The shear modulus, Poisson's ratio, elastic constant C11 and volume per atom of crystals of space group Fd-3m

Below are calculated values of the shear modulus, Poisson's ratio, elastic constant C11 and volume per atom for 10 crystals of space group Fd-3m. The method is PBEsol, and the program is VASP.

```
crystal   shear modulus (GPa)  Poisson's ratio  C11 (GPa)  volume per atom (Å³)
LiGa                       32             0.23       69.5                  14.5
MoO2                       32             0.36      160.9                  11.2
KAlO2                      37             0.33      113.0                  16.1
RbAlO2                     41             0.31      118.8                  16.3
CsAlO2                     47             0.29      128.2                  16.7
WS2                        59             0.23      163.3                  16.8
VW                         73             0.37      393.4                  14.4
Ta2Hg2O7                   76             0.30      260.2                  13.1
Cd2Sb2O7                   86             0.28      277.9                  12.5
Hf3N4                      96             0.32      331.3                  12.9
```

The elastic constant C11 of VW is 393.4 GPa, the highest in the table. The elastic constant C11 of LiGa is 69.5 GPa, the lowest. The shear modulus and the elastic constant C11 tend to rise together. Where the shear modulus is higher, the elastic constant C11 is mostly higher too. RbAlO2 and MoO2 go against this tendency. The shear modulus of RbAlO2 is higher, 41 GPa against 32 GPa. Yet its elastic constant C11 is lower, 118.8 GPa against 160.9 GPa.